Listed are 8 crystals of space group P-1 that contain oxygen together with their band gaps. The values were calculated in VASP with mBJ. Relaxation of the crystal structures had been carried out beforehand with PBEsol. While the other quantities are calculated, the mean atomic mass is fixed by the chemical formula.

| crystal | band gap (eV) | mean atomic mass (u) |
|---|---|---|
| Ag4TeO5 | 0.700 | 63.9 |
| Na4PbO4 | 3.412 | 40.4 |
| Na2ZnSnO4 | 3.826 | 36.8 |
| Si2GeSnO8 | 4.177 | 31.3 |
| Hf2SiSnO8 | 4.649 | 52.6 |
| Na4SnO4 | 4.911 | 30.5 |
| Na4GeO4 | 6.445 | 25.4 |
| Al2SiO5 | 7.508 | 20.3 |

In general, a larger band gap goes together with a lower mean atomic mass in this set, although the relation is not strict. An exception is Hf2SiSnO8 compared with Na2ZnSnO4: its band gap is larger, 4.649 eV against 3.826 eV, yet its mean atomic mass, 52.6 u, is higher than the 36.8 u of Na2ZnSnO4. In the series Na4GeO4 6.445 eV, Na4SnO4 4.911 eV, Na4PbO4 3.412 eV, in which one element is replaced by the next member of its group, the band gap decreases at every step. At the upper end of the band gap values stands Al2SiO5, with 7.508 eV. At the lower end stands Ag4TeO5, with 0.700 eV.

These results do not indicate whether every crystal listed can be prepared. Some of them have not been made and exist only in calculations.